## Ionisation energy, minimum direct gap and electron affinity of films that contain silicon

This table covers 15 films that contain silicon. Its columns give the ionisation energy, minimum direct gap and electron affinity, computed with LDA using GPAW. The structures were relaxed beforehand. That was done with PBE.

```
crystal        crystal structure                    film  ionisation energy (eV)  minimum direct gap (eV)  electron affinity (eV)
SnSiO4(010)                 Cmmm                   6.5 Å                     7.7                      1.4                     6.3
SiGeO4(100)              P-42_1m                   8.7 Å                     8.5                      2.7                     5.8
Si3N4(0001)               P6_3/m                   4.4 Å                     6.1                      1.3                     4.9
SiO2(110)                 rutile                   9.0 Å                     8.1                      3.5                     4.6
SiSe2(110)                 I-42d                   6.3 Å                     6.3                      1.8                     4.5
ZnSiN2(11-20)               P3m1                   7.7 Å                     5.5                      1.1                     4.5
Si4GeC(010)                   Cm                   3.6 Å                     5.3                      1.2                     4.4
HfSiO4(110)             I4_1/amd                   4.7 Å                     8.1                      3.7                     4.4
Si2GeC(11-20)                R3m                   3.4 Å                     4.9                      0.9                     4.4
Si5S8O2(110)                   –  10 Å, O at the surface                     7.4                      3.0                     4.4
SiGe2Pb(100)              Pmn2_1                   4.2 Å                     4.5                      0.4                     4.1
SiSn(100)                   Pmm2        14.9 Å, H-capped                     4.4                      0.6                     3.8
SiGe(110)            zinc blende        11.9 Å, H-capped                     4.6                      0.9                     3.7
Si3Pb2C5(100)                 C2                  15.0 Å                     4.4                      1.0                     3.4
SiC(110)             zinc blende        12.4 Å, H-capped                     5.1                      1.8                     3.3
```

- Now compare the ionisation energy with the minimum direct gap. Crystals whose ionisation energy is higher mostly have a larger minimum direct gap too. This is a tendency, not a strict rule.
- Not every pair follows this. For Si3N4(0001), the ionisation energy is 6.1 eV, above the 5.1 eV of SiC(110). But the minimum direct gap of Si3N4(0001) is 1.3 eV, which is smaller than the 1.8 eV of SiC(110).
- Now split the table. 5 crystals contain oxygen. Their mean ionisation energy is 8.0 eV. The others average 5.1 eV.